Films with (110) faces compared by band gap and ionisation energy

Using VASP 6.6.1 at the PBE+rVV10L level, we have calculated the band gap and ionisation energy of 9 films with (110) faces, and the table below sets them side by side. The geometries entering these calculations come from a prior relaxation with PBE.

| crystal | crystal structure | film | band gap (eV) | ionisation energy (eV) |
|---|---|---|---|---|
| NaAgCl2(110) | – | 8 Å, Ag at the surface | 2.201 | 6.621 |
| NaCl(110) | rock salt | 10.1 Å | 4.152 | 6.231 |
| KNaCl2(110) | – | 8 Å, K at the surface | 4.268 | 5.595 |
| K2IBr(110) | P4/mmm | 5.9 Å | 3.293 | 5.288 |
| CsI(110) | CsCl type | 13.2 Å | 3.255 | 4.966 |
| SiGe(110) | zinc blende | 15.8 Å, H-capped | 0.875 | 4.481 |
| GaSb(110) | zinc blende | 17.6 Å | 0.341 | 4.474 |
| NaLaO2(110) | I4_1/amd | 10.2 Å | 1.796 | 3.589 |
| BaSrO2(110) | P4/mmm | 13.6 Å | 1.855 | 3.133 |

The band gap ranges from 0.341 eV for GaSb(110) up to 4.268 eV for KNaCl2(110). On the whole, crystals with a larger band gap also tend to have a higher ionisation energy, although the trend is not without exceptions.

KNaCl2(110) is one case that doesn't fit. Its band gap of 4.268 eV is larger than the 2.201 eV of NaAgCl2(110). Its ionisation energy of 5.595 eV is lower than the 6.621 eV of NaAgCl2(110). If we separate out the 3 crystals that contain chlorine, their mean band gap comes to 3.540 eV, compared with 1.903 eV for the others.